## Calculated ionisation energy, minimum direct gap and electron affinity of films with (010) faces

For 6 films with (010) faces, the ionisation energy, minimum direct gap and electron affinity were calculated with HSE06@PBE, using GPAW 26.7.0. The values are given in the table below. Relaxation of the crystal structures had been carried out with PBEsol in advance.

```
crystal          crystal structure    film  ionisation energy (eV)  minimum direct gap (eV)  electron affinity (eV)
Al5InAs3P3(010)                 Cm  12.0 Å                     5.8                     2.26                     4.1
ZrHfO4(010)                   Pmmn   3.6 Å                     7.3                     5.56                     1.8
GaHO2(010)                    Pnma   6.0 Å                     8.8                     4.73                     4.0
CaC2(010)                     C2/c   6.1 Å                     5.8                     3.22                     2.6
Li4TaAlO6(010)                Amm2  15.5 Å                     6.4                     5.46                     1.2
AlGaIn2As4(010)                 Cm   6.2 Å                     5.4                     1.20                     4.5
```

ZrHfO4(010) is found to have the largest minimum direct gap in the table (5.56 eV), while AlGaIn2As4(010) has the smallest (1.20 eV). Crystals with a larger electron affinity mostly have a smaller minimum direct gap. ZrHfO4(010) and Li4TaAlO6(010) run against this tendency. Although ZrHfO4(010) has the larger electron affinity (1.8 eV, compared with 1.2 eV for Li4TaAlO6(010)), its minimum direct gap of 5.56 eV is larger than the 5.46 eV of Li4TaAlO6(010). The mean minimum direct gap is 5.25 eV among the 3 crystals that contain oxygen and 2.23 eV among those that do not.